Below, 10 crystals of two elements are compared by their Poisson's ratio, shear modulus, volume per atom and Debye temperature. Every entry is a calculated result, obtained with PET-OMAD-S in UPET.

| crystal | Poisson's ratio | shear modulus (GPa) | volume per atom (Å³) | elastic Debye temperature (K) |
|---|---|---|---|---|
| SiO2 (P3_221) | 0.0740 | 40.8 | 12.89 | 550 |
| GeO2 (I-42d) | 0.1971 | 20.0 | 16.13 | 307 |
| CaSe (rock salt) | 0.2238 | 32.3 | 25.25 | 323 |
| LiMg7 (P-6m2) | 0.2566 | 19.3 | 21.94 | 401 |
| GaN (zinc blende) | 0.2649 | 100.0 | 11.38 | 596 |
| K2S3 (Pnma) | 0.2977 | 8.3 | 26.13 | 217 |
| ScF3 (ReO3 type) | 0.3041 | 42.0 | 16.28 | 527 |
| CaPb3 (Cu3Au type) | 0.3338 | 15.2 | 28.75 | 137 |
| Cu6Ag (C2/m) | 0.3639 | 44.0 | 12.12 | 313 |
| PdTe (zinc blende) | 0.4685 | 5.3 | 26.62 | 97 |

The volume per atom ranges from 11.38 Å³ for GaN to 28.75 Å³ for CaPb3. The shear modulus and the volume per atom tend to move in opposite directions. The tendency does not hold for CaSe and GeO2. Of the two, CaSe has the higher shear modulus, at 32.3 GPa compared with 20.0 GPa. Its volume per atom, however, is larger: 25.25 Å³ compared with 16.13 Å³.